# A table of effective hole mass, effective electron mass and minimum direct gap for crystals that contain scandium

I calculated the effective hole mass, effective electron mass and minimum direct gap of 11 crystals that contain scandium with LDA (VWN), using FLEUR MaX-R8.1, and the values are collected below. All structures come from an earlier relaxation with PBEsol. The mean atomic mass is not a calculated result but follows from the formula.

| crystal | structure | hole mass (mₑ) | electron mass (mₑ) | minimum direct gap (eV) | mean atomic mass (u) |
|---|---|---|---|---|---|
| LuScInN3 | I4mm | 0.324 | 0.23 | 0.34 | 63 |
| YScInN3 | I4mm | 0.380 | 0.27 | 0.56 | 48 |
| ScInN2 | R3m | 0.929 | 0.21 | 1.37 | 47 |
| NaScO2 | I4_1/amd | 1.317 | 0.73 | 3.42 | 25 |
| ScAlGaN3 | P3m1 | 0.679 | 0.46 | 1.92 | 31 |
| ScAlInN3 | P3m1 | 0.706 | 0.52 | 2.14 | 38 |
| Sc4AlGaN6 | C2/m | 0.437 | 0.34 | 1.44 | 30 |
| YScGaN3 | Imm2 | 0.599 | 0.34 | 1.53 | 41 |
| Y2ScInN4 | R3m | 0.424 | 0.37 | 1.41 | 49 |
| Sc2BiIO4 | P4/mmm | 0.851 | 0.86 | 2.14 | 61 |
| ScAl2N3 | P3m1 | 1.724 | 1.11 | 2.99 | 23 |

Of all entries, NaScO2 shows the largest minimum direct gap, at 3.42 eV, while the smallest minimum direct gap belongs to LuScInN3, at 0.34 eV. Broadly, the effective electron mass rises with the minimum direct gap across the table, though not in every case. This does not hold for YScGaN3 and Y2ScInN4. With 1.53 eV against 1.41 eV, YScGaN3 has the larger minimum direct gap, yet its effective electron mass is smaller: 0.34 mₑ against 0.37 mₑ. Averaged over the 5 crystals that contain indium, the minimum direct gap is 1.16 eV, against 2.24 eV for the rest.